This table holds calculated density of states near the Fermi level and defect formation energy of 10 point defects in crystals that contain arsenic. Method: PBEsol, program: GPAW.

```
crystal    crystal structure                               defect  DOS within 0.4 eV of the Fermi level (states/eV per atom)  defect formation energy (eV)
TaSiAs                P4/nmm  As-on-Si antisite, cell of 24 atoms                                                        0.3                           0.9
Ti2GaAs3               P-6m2  Ti-on-Ga antisite, cell of 24 atoms                                                        0.7                          -1.8
SrCu2As2              I4/mmm  As-on-Cu antisite, cell of 25 atoms                                                        0.3                           1.4
Mg2AsH                P4/mmm         As vacancy, cell of 31 atoms                                                        0.1                           2.9
NiRhAs                P4/nmm         Ni vacancy, cell of 23 atoms                                                        0.3                           0.4
BeGeAs2                 P3m1         Be vacancy, cell of 35 atoms                                                        0.1                           1.9
Ga2SbAs                  R3m    Sb interstitial, cell of 29 atoms                                                        0.1                           2.9
BaNiRuAs2              I-4m2         Ru vacancy, cell of 24 atoms                                                        0.7                           0.5
LuZnCuAs2               P3m1    Cu interstitial, cell of 31 atoms                                                        0.2                           1.3
As                      R-3m    He interstitial, cell of 33 atoms                                                        0.1                           1.4
```

Crystals with a higher defect formation energy mostly have a lower density of states near the Fermi level. The trend fails for the As-on-Cu antisite in SrCu2As2 against the Cu interstitial in LuZnCuAs2. Defect formation energy: 1.4 eV and 1.3 eV. Density of states near the Fermi level: 0.3 states/eV per atom and 0.2 states/eV per atom. So the As-on-Cu antisite in SrCu2As2 has the higher defect formation energy, yet its density of states near the Fermi level is higher. Energies are given for neutral defects, taking the pure elements as the source and sink of atoms.